**Computed maximum zone-centre phonon frequency without LO shift and minimum direct gap of crystals of space group Pmmm**

This table collects calculated maximum zone-centre phonon frequency without LO shift and minimum direct gap for 14 crystals of space group Pmmm. The calculations used r2SCAN and were carried out in the unnamed plane-wave code.

| crystal | max. phonon at Γ, no LO shift (cm⁻¹) | minimum direct gap (eV) |
|---|---|---|
| Si3GeO8 | 946 | 4.947 |
| HfSiGe2O8 | 932 | 2.221 |
| SiGeO4 | 929 | 3.947 |
| SiGe2SnO8 | 918 | 2.475 |
| SiGe3O8 | 896 | 3.189 |
| SiGe2PbO8 | 895 | 1.120 |
| ZrHfGe2O8 | 889 | 1.830 |
| Ge3SnO8 | 872 | 1.952 |
| GeSnO4 | 864 | 1.576 |
| Hf3GeO8 | 860 | 2.234 |
| TiGe3O8 | 852 | 1.825 |
| GeSn3O8 | 824 | 1.589 |
| BaSrHfSnO6 | 795 | 4.353 |
| ZrHfSn2O8 | 794 | 2.726 |

In this set, the maximum zone-centre phonon frequency without LO shift does not follow the minimum direct gap in any clear way. The 6 crystals that contain silicon have a mean maximum zone-centre phonon frequency without LO shift of 919 cm⁻¹, against 844 cm⁻¹ for the others.